### Table of density, mean nearest-neighbour distance and formation energy for crystals of space group C222 that contain silicon

The density, mean nearest-neighbour distance and formation energy in this table rest on calculations with PBEsol in VASP and cover 12 crystals of space group C222 that contain silicon. The calculations do not produce the mean atomic mass. The formula alone determines it.

```
crystal       density (g/cm³)  mean atomic mass (u)  mean nearest-neighbour distance (Å)  formation energy (eV/atom)
ZrNi3Si8                  5.1                    41                               2.4597                     -0.1729
Ti3VSi8                   4.3                    35                               2.4939                     -0.6481
Ti2NbVSi8                 4.7                    39                               2.5009                     -0.6412
ZrV3Si8                   4.8                    39                               2.5051                     -0.5291
ZrTaW2Si8                 8.4                    72                               2.5296                     -0.4460
Ti2TaVSi4Ge4              7.0                    61                               2.5448                     -0.4847
Nb2MoSi6                  5.9                    50                               2.5478                     -0.6259
W2MoSi6                   8.8                    70                               2.5561                     -0.4482
Nb3Si4As2                 6.7                    60                               2.5653                     -0.5521
Hf2TiSi6                  7.0                    64                               2.6058                     -0.5995
Si5Pb3                    7.4                    95                               2.6183                      0.2825
ZrHf3Si4Ge4               8.6                    86                               2.6633                     -0.5874
```

Of all entries, ZrHf3Si4Ge4 has the largest mean nearest-neighbour distance (2.6633 Å) and ZrNi3Si8 the smallest mean nearest-neighbour distance (2.4597 Å). The mean atomic mass and the mean nearest-neighbour distance mostly rise together: a higher mean atomic mass usually comes with a larger mean nearest-neighbour distance. Against the trend, the mean nearest-neighbour distance of ZrTaW2Si8 is smaller than that of Nb3Si4As2, 2.5296 Å against 2.5653 Å, although its mean atomic mass is higher, 72 u against 60 u.